Calculated density and mean nearest-neighbour distance of crystals of four elements

For 10 crystals of four elements, we calculated the density and mean nearest-neighbour distance using PBEsol as implemented in VASP, and the results are collected here. The mean atomic mass comes from the formula alone and needs no calculation.

```json
[
  {"crystal": "Zr2SiGeO8", "structure": "P3m1", "density (g/cm³)": 2.39, "mean atomic mass (u)": 34, "mean nearest-neighbour distance (Å)": 1.77},
  {"crystal": "LiInSi2O6", "structure": "C2/c", "density (g/cm³)": 4.01, "mean atomic mass (u)": 27, "mean nearest-neighbour distance (Å)": 1.71},
  {"crystal": "Al2InBN4", "structure": "Cm", "density (g/cm³)": 4.73, "mean atomic mass (u)": 29, "mean nearest-neighbour distance (Å)": 1.76},
  {"crystal": "InCuSn2P4", "structure": "I-4", "density (g/cm³)": 4.85, "mean atomic mass (u)": 67, "mean nearest-neighbour distance (Å)": 2.37},
  {"crystal": "Zn4TeSe2S", "structure": "Pm", "density (g/cm³)": 5.25, "mean atomic mass (u)": 72, "mean nearest-neighbour distance (Å)": 2.41},
  {"crystal": "Ga4InSb3P2", "structure": "Imm2", "density (g/cm³)": 5.25, "mean atomic mass (u)": 82, "mean nearest-neighbour distance (Å)": 2.47},
  {"crystal": "HfTiAl4C5", "structure": "R3m", "density (g/cm³)": 5.28, "mean atomic mass (u)": 36, "mean nearest-neighbour distance (Å)": 2.05},
  {"crystal": "Al2In4PN5", "structure": "Cm", "density (g/cm³)": 5.66, "mean atomic mass (u)": 51, "mean nearest-neighbour distance (Å)": 2.07},
  {"crystal": "Li2TaOsSe6", "structure": "R3", "density (g/cm³)": 7.24, "mean atomic mass (u)": 86, "mean nearest-neighbour distance (Å)": 2.48},
  {"crystal": "Pd4Te3Se4S", "structure": "P1", "density (g/cm³)": 7.72, "mean atomic mass (u)": 96, "mean nearest-neighbour distance (Å)": 2.54}
]
```

Ranked by the mean nearest-neighbour distance or by the mean atomic mass, the crystals appear in the same sequence.